The values of net spin moment per atom and work function in the table come from PBE calculations in GPAW on 10 films with (100) faces that contain oxygen.

| crystal | crystal structure | film | net moment per atom (μB) | work function (eV) |
|---|---|---|---|---|
| PtRuO4(100) | Cmmm | 12.9 Å | 0.12 | 6.3 |
| CeRuPO(100) | P4/nmm | 6.0 Å | 0.13 | 3.7 |
| TiVO4(100) | P-42_1m | 6.9 Å | 0.17 | 5.4 |
| LaCeTeO2(100) | I4mm | 4.1 Å | 0.20 | 2.2 |
| TaVO4(100) | Cmmm | 9.9 Å | 0.32 | 4.2 |
| NbVO4(100) | Imm2 | 6.0 Å | 0.33 | 4.3 |
| V2SO3(100) | – | 9 Å, S at the surface | 0.33 | 5.9 |
| CrMoO4(100) | Cmmm | 6.5 Å | 0.42 | 5.7 |
| TaCrO4(100) | Cmmm | 6.5 Å | 0.47 | 5.1 |
| MoO2(100) | P4_2/mnm | 9.3 Å | 0.65 | 4.7 |

At 6.3 eV, the work function of PtRuO4(100) exceeds that of every other crystal here, and at 2.2 eV, the work function of LaCeTeO2(100) falls below all the rest. Across the table, the net spin moment per atom gives no clear guide to the work function.